## Effective hole mass, band gap and mean nearest-neighbour distance of crystals that contain molybdenum

Listed below are 10 crystals that contain molybdenum together with their effective hole mass, band gap and mean nearest-neighbour distance. These values were obtained from calculations with PBE+D3(BJ) performed in the unnamed code.

```
crystal     structure  hole mass (mₑ)  band gap (eV)  mean nearest-neighbour distance (Å)
W2MoTe3Se3         Cm             1.2          0.707                                2.597
WMoS4            C2/m             0.7          0.814                                2.402
WMo3Se2S6          Pm             0.8          0.747                                2.420
WMoTe2Se2       P-6m2             0.6          0.532                                2.629
WMoS4            Pmma             0.7          0.761                                2.402
W2MoSeS5           Cm             0.7          0.845                                2.416
Mo2TeSe3         P3m1             1.2          0.575                                2.561
MoTeS          P6_3mc             0.9          0.368                                2.516
WMoSe3S        Pmn2_1             0.9          0.771                                2.467
W2Mo2SeS7          Pm             0.7          0.769                                2.411
```

The band gap was largest for W2MoSeS5, at 0.845 eV, and smallest for MoTeS, at 0.368 eV. In most cases, a larger mean nearest-neighbour distance was accompanied by a smaller band gap. An exception to this tendency was W2MoSeS5: its mean nearest-neighbour distance was larger than that of WMoS4 (Pmma) (2.416 Å against 2.402 Å), yet its band gap was larger (0.845 eV against 0.761 eV).

As is usual for PBE+D3(BJ), the calculated band gaps were expected to lie below measured values. Whether all of these crystals could be prepared was not shown by the calculations, and several existed only in theory.